Crystals that contain sulfur and their effective hole mass and effective electron mass

This table presents the effective hole mass and effective electron mass of 7 crystals that contain sulfur. The values were computed with LDA using PySCF 2.15.1. The atomic positions and cell shapes had been optimized beforehand with rVV10. Unlike the other columns, the mean atomic mass is determined by the formula alone and was not calculated.

| crystal | structure | hole mass (mₑ) | mean atomic mass (u) | electron mass (mₑ) |
|---|---|---|---|---|
| Si4Sn4Te9S3 | P1 | 0.68 | 91.59 | 0.47 |
| GeBi3SbS7 | P3m1 | 0.34 | 87.15 | 0.22 |
| InGeSb3S7 | P3m1 | 0.73 | 64.76 | 0.23 |
| Sn4TeSeS2 | Pm | 0.62 | 93.19 | 0.35 |
| Pb4TeSeS2 | Pm | 0.20 | 137.44 | 0.23 |
| GeBiSb3S7 | P3m1 | 0.33 | 72.61 | 0.20 |
| WMo3S8 | P-6m2 | 0.79 | 60.68 | 0.66 |

A larger effective hole mass is usually accompanied by a larger effective electron mass in this table. An exception is GeBi3SbS7 compared with Pb4TeSeS2. Its effective hole mass is larger: 0.34 mₑ versus 0.20 mₑ. Its effective electron mass is smaller: 0.22 mₑ versus 0.23 mₑ. The extremes of the effective electron mass in this set are WMo3S8, at 0.66 mₑ, and GeBiSb3S7, at 0.20 mₑ, the former being the largest and the latter the smallest.